## Formation energy, density and mean nearest-neighbour distance of crystals that contain vanadium

This table collects calculated formation energy, density and mean nearest-neighbour distance for 11 crystals that contain vanadium, obtained with PBEsol in the unnamed plane-wave code. The mean atomic mass follows from the chemical formula alone.

| crystal | structure | formation energy (eV/atom) | mean atomic mass (u) | density (g/cm³) | mean nearest-neighbour distance (Å) |
|---|---|---|---|---|---|
| VW3N4 | P3m1 | -0.4057 | 82 | 12.11 | 1.934 |
| TaV2MoGe2 | P4mm | -0.2983 | 87 | 9.94 | 2.550 |
| VW2Si3Ge3 | Cm | -0.2743 | 80 | 9.58 | 2.587 |
| ZrTaV4 | Cm | -0.0169 | 79 | 8.64 | 2.627 |
| Nb5V2 | C2/m | 0.0556 | 81 | 8.25 | 2.648 |
| VPbO3 | P4mm | -1.9148 | 61 | 7.62 | 1.929 |
| NbV3 | P4/mmm | 0.0596 | 61 | 7.21 | 2.639 |
| ZrV3CN3 | Amm2 | -1.1102 | 37 | 6.53 | 2.023 |
| VC | Cmcm | -0.1088 | 31 | 6.40 | 1.985 |
| Ta3VO10 | Amm2 | -2.6460 | 54 | 5.49 | 1.817 |
| LiVS2 | R-3m | -1.1450 | 31 | 3.43 | 2.423 |

Crystals with a larger mean nearest-neighbour distance tend to have a higher formation energy. The tendency does not hold for TaV2MoGe2 and VC. Although TaV2MoGe2 has a larger mean nearest-neighbour distance, 2.550 Å against 1.985 Å, its formation energy of -0.2983 eV/atom is lower than the -0.1088 eV/atom of VC. A similar exception appears for LiVS2 relative to VW3N4. Its mean nearest-neighbour distance is larger (2.423 Å against 1.934 Å), while its formation energy is lower (-1.1450 eV/atom against -0.4057 eV/atom). The largest mean nearest-neighbour distance in the table belongs to Nb5V2, at 2.648 Å, and the smallest to Ta3VO10, at 1.817 Å. The mean nearest-neighbour distance is almost equal for VW3N4 and VPbO3, at 1.934 Å and 1.929 Å. Their formation energies differ clearly, at -0.4057 eV/atom and -1.9148 eV/atom.